### Crystals of space group R-3m: calculated elastic constant C11, shear modulus, Poisson's ratio and elastic constant C33

For 8 crystals of space group R-3m, the elastic constant C11, shear modulus, Poisson's ratio and elastic constant C33 given below were calculated with PBE using the unnamed plane-wave code.

```
crystal     C11 (GPa)  shear modulus (GPa)  Poisson's ratio  C33 (GPa)
TaW6Mo            469               141.07            0.288     464.17
Si2B13            381               113.69            0.201     292.47
TiNbAl2Ru4        356               102.53            0.299     357.31
CoO               248                72.61            0.330     369.92
CsS2O6            238                58.19            0.293     231.70
Al4Ni3Ag          200                60.59            0.298     294.28
Pb2SeS             85                28.49            0.259      74.15
Ga6As              80                26.81            0.243      74.64
```

Of all entries, TaW6Mo has the highest shear modulus (141.07 GPa) and Ga6As has the lowest (26.81 GPa). The shear modulus and the elastic constant C11 tend to rise together: a higher shear modulus usually means a higher elastic constant C11. The tendency does not hold for Al4Ni3Ag and CsS2O6. Although Al4Ni3Ag has the higher shear modulus, 60.59 GPa compared with 58.19 GPa, its elastic constant C11 of 200 GPa is lower than the 238 GPa of CsS2O6.